## Calculated mean nearest-neighbour distance and density of states near the Fermi level of crystals that contain nitrogen

Listed are 17 crystals that contain nitrogen with their mean nearest-neighbour distance and density of states near the Fermi level, as calculated with PBEsol in the unnamed plane-wave code.

| crystal | mean nearest-neighbour distance (Å) | DOS within 0.2 eV of the Fermi level (states/eV per atom) |
|---|---|---|
| In5As2PN2 (R3m) | 2.353 | 0.121 |
| Zr3NbN4 (Pm-3m) | 2.254 | 0.397 |
| Zr3NbN4 (Cmmm) | 2.248 | 0.374 |
| ZrHf2MoN4 (P3m1) | 2.239 | 0.404 |
| ZrHf2Nb2N5 (Imm2) | 2.212 | 0.388 |
| Hf2TiN3 (P-3m1) | 2.193 | 0.331 |
| TiTa2NbN4 (Pmm2) | 2.191 | 0.446 |
| Nb5CN4 (R-3m) | 2.185 | 0.430 |
| HfTa2Nb2N5 (I4mm) | 2.182 | 0.357 |
| NbWCN (Pmm2) | 2.180 | 0.116 |
| Hf2TiN (Cmmm) | 2.157 | 0.602 |
| TaNbVN3 (Amm2) | 2.144 | 0.146 |
| TiW3N4 (P-6m2) | 2.137 | 0.387 |
| AlGaIn2As2N2 (Fmm2) | 2.130 | 0.241 |
| Zr2Mo2CN (I-4m2) | 2.087 | 0.785 |
| Cr6Cu2CN (Fm-3m) | 2.029 | 1.344 |
| AlB2PN2 (Imm2) | 1.601 | 0.096 |

Across the table, mean nearest-neighbour distance does not follow density of states near the Fermi level in any evident way. In5As2PN2 has the largest mean nearest-neighbour distance in the table, at 2.353 Å, and AlB2PN2 the smallest, at 1.601 Å.